For 11 crystals that contain silicon we collect here the minimum direct gap and mean nearest-neighbour distance, obtained from calculations with revPBE+D3(BJ) in CP2K. The mean atomic mass column needs no calculation, since it is fixed by the formula of each crystal.

\begin{tabular}{lrrr}
\hline
crystal & mean atomic mass (u) & minimum direct gap (eV) & mean nearest-neighbour distance (Å) \\
\hline
SiO2 (Ima2) & 20 & 6.15 & 1.61 \\
SiO2 (rutile) & 20 & 5.36 & 1.77 \\
Si2N2O (Cmc2\_1) & 20 & 5.50 & 1.67 \\
Si3N4 (Fd-3m) & 20 & 3.55 & 1.79 \\
MgSiO3 (C2/m) & 20 & 4.94 & 1.71 \\
CaAlSiH (P3m1) & 24 & 1.15 & 2.05 \\
Si2GeN4 (Cc) & 26 & 3.64 & 1.75 \\
SiGeO4 (P321) & 27 & 3.82 & 1.67 \\
SiGeO4 (P6\_3mc) & 27 & 4.05 & 1.63 \\
SnSiO4 (P2) & 35 & 2.66 & 1.72 \\
SiGeSn2O8 (P2/m) & 39 & 1.10 & 1.89 \\
\hline
\end{tabular}

As a rule, crystals with a larger minimum direct gap tend to have a smaller mean nearest-neighbour distance, though the tendency is not strict. A counterexample is provided by SiO2 (rutile) and SiGeO4 (P321). With a minimum direct gap of 5.36 eV, SiO2 (rutile) lies above SiGeO4 (P321) at 3.82 eV, but its mean nearest-neighbour distance, at 1.77 Å, is larger than the 1.67 Å found for SiGeO4 (P321). The mean nearest-neighbour distance spans a range from 1.61 Å for SiO2 (Ima2) to 2.05 Å for CaAlSiH.